The table below lists minimum direct gap, mean nearest-neighbour distance and electron affinity for 7 films with (010) faces that contain sulfur, calculated with PBEsol in the unnamed plane-wave code.

| crystal | crystal structure | film | minimum direct gap (eV) | mean nearest-neighbour distance (Å) | electron affinity (eV) |
|---|---|---|---|---|---|
| SrSO3(010) | P2_1/m | 15.7 Å | 3.91 | 1.740 | 1.95 |
| Ba2SrS3(010) | Immm | 9.3 Å | 2.11 | 3.038 | 2.23 |
| SrSnS2(010) | P2_1/c | 11.7 Å | 1.46 | 2.686 | 2.44 |
| SrS3(010) | Aea2 | 8.1 Å | 1.42 | 2.292 | 3.61 |
| Pb5Te2Se2S(010) | R3m | 8.8 Å | 1.02 | 2.857 | 3.78 |
| Pb7Se2S5(010) | C2/m | 8.5 Å | 0.51 | 2.739 | 3.93 |
| InBiS2(010) | P2_1/m | 11.1 Å | 0.46 | 2.575 | 4.77 |

The electron affinity is largest for InBiS2(010), with 4.77 eV, and smallest for SrSO3(010), with 1.95 eV. If the rows are sorted by minimum direct gap, the electron affinities come out in exactly reversed order, with no crystal out of place. Taking the 4 crystals that contain strontium separately, their mean electron affinity comes to 2.56 eV, while the others average 4.16 eV.